Point defects in crystals that contain lanthanum compared by gap between filled and empty levels and change in volume per atom

For 13 point defects in crystals that contain lanthanum, we calculated gap between filled and empty levels and change in volume per atom with PBE, using the unnamed code. The results are given in the following table.

```
crystal      crystal structure                                          defect  gap between filled and empty levels (eV)  change in volume (%)
NaLaO2                I4_1/amd                      Ca-doped, cell of 32 atoms                                     0.000                 1.618
La4MgS6O                P6_3mc                      Cu-doped, cell of 48 atoms                                     0.000                -0.296
La4BiSb3                 Pm-3m                      Sn-doped, cell of 32 atoms                                     0.000                -0.312
LaY4N5                    R-3m                      Se-doped, cell of 30 atoms                                     0.000                 3.722
LaNbO4                  I4_1/a                      Sn-doped, cell of 24 atoms                                     0.000                 0.722
LaInCu2O4                 C2/m  6.25% N, +2% biaxial strain in the (001) plane                                     0.192                -0.030
Cs3La3Si2I4                 Cc                      Hf-doped, cell of 24 atoms                                     0.242                -3.515
Ba2LaSbO6                  R-3                       P-doped, cell of 40 atoms                                     0.359                 3.330
LaHf2AgO6               Pmn2_1                       N-doped, cell of 40 atoms                                     0.437                 0.417
La2LuYO6                    Pm                       N-doped, cell of 40 atoms                                     0.547                 0.264
LaYGeO5                     Pc                       N-doped, cell of 32 atoms                                     1.091                 1.237
La2Ti2O7                Cmc2_1                       Y-doped, cell of 44 atoms                                     2.971                -1.210
LaClO                   P4/nmm                       I-doped, cell of 48 atoms                                     3.920                 1.943
```

No clear connection between the gap between filled and empty levels and the change in volume per atom can be seen in these data.